The table lists density of states near the Fermi level and mean nearest-neighbour distance for 16 films that contain selenium, calculated with PBEsol in VASP.

| crystal | crystal structure | film | DOS within 0.2 eV of the Fermi level (states/eV per atom) | mean nearest-neighbour distance (Å) |
|---|---|---|---|---|
| ScIn2Se3(001) | – | 8 Å, In at the surface | 0.791 | 2.73 |
| KTiSe2(11-20) | R3m | 5.6 Å | 0.447 | 2.66 |
| MnSe(001) | – | 8 Å, Mn at the surface | 0.398 | 2.60 |
| Pd3Te4Se2(10-10) | – | 10 Å, Se at the surface | 0.415 | 2.60 |
| Ta2Se(100) | P4/nmm | 5.0 Å | 0.671 | 2.58 |
| Pd2TeSe3(100) | P2_1 | 18.9 Å | 0.511 | 2.54 |
| TiSe(001) | Pnma | 9.3 Å | 1.400 | 2.49 |
| KNi2Se2(100) | I4/mmm | 3.9 Å | 0.785 | 2.44 |
| Ti3Se2S(100) | – | 10 Å, S at the surface | 0.806 | 2.43 |
| Cu2GeSe3(100) | Imm2 | 6.0 Å | 0.413 | 2.35 |
| Pt3Se4S2(010) | C2/m | 3.7 Å | 0.371 | 2.34 |
| ZnCuSe2(11-20) | R3m | 7.8 Å | 0.556 | 2.33 |
| NiSe(11-20) | – | 10 Å, Se at the surface | 0.538 | 2.32 |
| Co3Se4(001) | C2/m | 15.8 Å | 0.831 | 2.30 |
| Ta3W3Se2O10(100) | – | 10 Å, Se at the surface | 0.452 | 2.06 |
| CoPtSeO(11-20) | R3m | 7.7 Å | 0.725 | 2.01 |

Of all the entries, TiSe(001) reaches the highest density of states near the Fermi level and Pt3Se4S2(010) the lowest, with 1.400 states/eV per atom and 0.371 states/eV per atom respectively. The mean nearest-neighbour distance and the density of states near the Fermi level vary largely independently of one another across the table. Averaged over the 3 crystals that contain titanium, the density of states near the Fermi level is 0.884 states/eV per atom, while the remaining crystals average 0.574 states/eV per atom.